Summary of mean nearest-neighbour distance and formation energy across crystals of three elements

The table lists mean nearest-neighbour distance and formation energy for 7 crystals of three elements, calculated with PBEsol in VASP.

| crystal | structure | mean nearest-neighbour distance (Å) | formation energy (eV/atom) |
|---|---|---|---|
| ZrTiO4 | I4_1/amd | 1.85 | -3.269 |
| CaTiCl5 | C2/c | 2.43 | -1.916 |
| Cd4SO3 | P-43m | 2.25 | -0.875 |
| CoNi3Si8 | P4/mmm | 2.31 | -0.509 |
| AlCu2Pt | R-3m | 2.57 | -0.156 |
| In3Ag5Sb4 | Pmm2 | 2.94 | 0.069 |
| GeSn4C | Imm2 | 2.48 | 0.512 |

GeSn4C has the highest formation energy (0.512 eV/atom), ZrTiO4 the lowest (-3.269 eV/atom). In most cases a larger mean nearest-neighbour distance comes with a higher formation energy. Not every pair follows this. For CaTiCl5 the mean nearest-neighbour distance is 2.43 Å, for Cd4SO3 it is 2.25 Å, yet the formation energy of CaTiCl5, at -1.916 eV/atom, is lower than the -0.875 eV/atom of Cd4SO3.